**Crystals that contain gallium: elastic constant C33 and volume per atom**

The following table reports calculated elastic constant C33 and volume per atom for 13 crystals that contain gallium. The calculations were made with MACE-MPA-0+D3(BJ), and MACE 0.3.16 was used throughout.

| crystal | structure | C33 (GPa) | volume per atom (Å³) |
|---|---|---|---|
| AlGa2N3 | P3m1 | 384.58 | 11.1 |
| Ce2AlGaO6 | R-3 | 320.81 | 11.2 |
| GaInO3 | R3c | 235.21 | 11.2 |
| LuGaO3 | R32 | 257.41 | 11.6 |
| Zn2AlGaIn2O8 | R3m | 263.32 | 11.7 |
| AlGaAg2O4 | R-3m | 468.86 | 11.7 |
| Al2GaInN4 | P-4m2 | 257.37 | 11.8 |
| Y3GaO6 | R3 | 181.43 | 13.3 |
| Lu2GaInO6 | P-3m1 | 203.44 | 13.4 |
| YGaN2 | P-4m2 | 110.78 | 14.6 |
| Al3Ga2As3P2 | R3m | 157.67 | 21.7 |
| Sc2GaInSe6 | P-3m1 | 108.35 | 25.6 |
| GaSb | wurtzite | 117.47 | 28.6 |

As a rule, the elastic constant C33 and the volume per atom move in opposite directions in this table, although individual crystals may depart from this. An exception is found in Zn2AlGaIn2O8 and GaInO3. The elastic constant C33 of Zn2AlGaIn2O8 is higher (263.32 GPa against 235.21 GPa), but its volume per atom, at 11.7 Å³, is larger than that of GaInO3, at 11.2 Å³. The elastic constant C33 ranges from 108.35 GPa for Sc2GaInSe6 to 468.86 GPa for AlGaAg2O4.